## Calculated outward shift of the neighbours, defect formation energy and maximum shift of a host atom for point defects in crystals that contain silicon

The table below lists outward shift of the neighbours, defect formation energy and maximum shift of a host atom for 6 point defects in crystals that contain silicon. All values were calculated with LAK in VASP 6.6.1.

| crystal | crystal structure | defect | mean outward shift of neighbours (Å) | defect formation energy (eV) | max. shift of a host atom (Å) |
|---|---|---|---|---|---|
| Si5Ge4Sn3 | P3m1 | Ge-on-Sn antisite (site 3 of 3), cell of 36 atoms | -0.142 | -0.4 | 0.1 |
| Si3Ge4Sn | P-43m | Sn-on-Si antisite, cell of 32 atoms | 0.182 | 0.1 | 0.2 |
| SiGe3 | P-6m2 | Ge vacancy (site 2 of 3), cell of 31 atoms | 0.110 | 2.6 | 0.4 |
| Mg2Si | antifluorite | Mg-on-Si antisite, cell of 48 atoms | 0.091 | 3.5 | 0.1 |
| Al2Si | CdI2 type | Al-on-Si antisite, cell of 27 atoms | -0.002 | -0.1 | 0.0 |
| Si3Ge5 | P-43m | Si-on-Ge antisite (next to 4 Ge), cell of 32 atoms | -0.048 | 0.0 | 0.0 |

The Sn-on-Si antisite in Si3Ge4Sn comes out with the largest outward shift of the neighbours, 0.182 Å. At the other end is the Ge-on-Sn antisite in Si5Ge4Sn3, with -0.142 Å. Crystals with a higher defect formation energy mostly have a larger outward shift of the neighbours as well. It is a tendency, not a strict rule. The Mg-on-Si antisite in Mg2Si and the Sn-on-Si antisite in Si3Ge4Sn go against this. The Mg-on-Si antisite in Mg2Si has the higher defect formation energy, 3.5 eV against 0.1 eV. Yet its outward shift of the neighbours is smaller, 0.091 Å against 0.182 Å. The defects are neutral. Their energies are for atoms exchanged with the pure elements.